# Results for point defects in crystals that contain zinc: substitution energy and maximum gap near the Fermi level

The table lists the substitution energy and maximum gap near the Fermi level of 9 point defects in crystals that contain zinc, which we calculate with r2SCAN in VASP.

```
crystal,crystal structure,defect,substitution energy (eV),max. gap near the Fermi level (eV)
Zn3Cd3SeS5,Cm,"Li-doped, cell of 24 atoms",0.1,1.8
ZnTe,wurtzite,"Hg-doped, cell of 36 atoms",0.8,1.6
ZnO,rock salt,"Cd-doped, cell of 32 atoms",1.1,1.2
ZnBeTe2,I-42d,"Ga-doped, cell of 32 atoms",1.4,1.2
Zn3N2,Ia-3,"Cu-doped, cell of 40 atoms",1.7,0.3
ZnHgS2,P3m1,"As-doped, cell of 36 atoms",1.7,0.3
Zn3Hg2S5,R3m,"As-doped, cell of 30 atoms",2.5,0.7
Zn2PN3,Cmc2_1,"As-doped, cell of 36 atoms",2.9,2.9
Mg2Zn3CdO6,Cm,"Li-doped, cell of 36 atoms",3.5,1.8
```

Li-doped Mg2Zn3CdO6 gives the highest substitution energy, 3.5 eV. At the other end, Li-doped Zn3Cd3SeS5 gives 0.1 eV. For these crystals, knowing the substitution energy tells us little about the maximum gap near the Fermi level.

All defects carry no charge. Their energies assume that atoms are exchanged with the pure elements.